### Computed maximum atomic spin moment, change in volume per atom and distance to the site's neighbours of point defects in crystals that contain molybdenum

For 7 point defects in crystals that contain molybdenum the maximum atomic spin moment, change in volume per atom and distance to the site's neighbours were computed with rVV10, using the unnamed plane-wave code, and the results are listed below.

| crystal | crystal structure | defect | max. spin moment of an atom (μB) | change in volume (%) | mean distance to neighbours (Å) |
|---|---|---|---|---|---|
| MoCl3 | C2/m | Se-doped, cell of 32 atoms | 1.29 | 0.7 | 2.41 |
| WMoO6 | Pm | Ta-doped, cell of 32 atoms | 0.50 | 0.7 | 1.96 |
| VReMo2Te8 | Pmm2 | 6.25% Br | 0.77 | 0.2 | 2.67 |
| WMoSe3S | Pmn2_1 | Fe-doped, cell of 24 atoms | 2.00 | -0.3 | 2.49 |
| MoSe2 | P6_3/mmc | 25% V | 0.95 | -0.3 | 2.52 |
| V2Mo2Te7Se | P3m1 | 25% Fe | 1.78 | -0.8 | 2.63 |
| MoO3 | Pnma | 25% Mn | 0.73 | -2.5 | 1.75 |

Comparing the maximum atomic spin moment with the change in volume per atom across the table, no obvious trend shows up.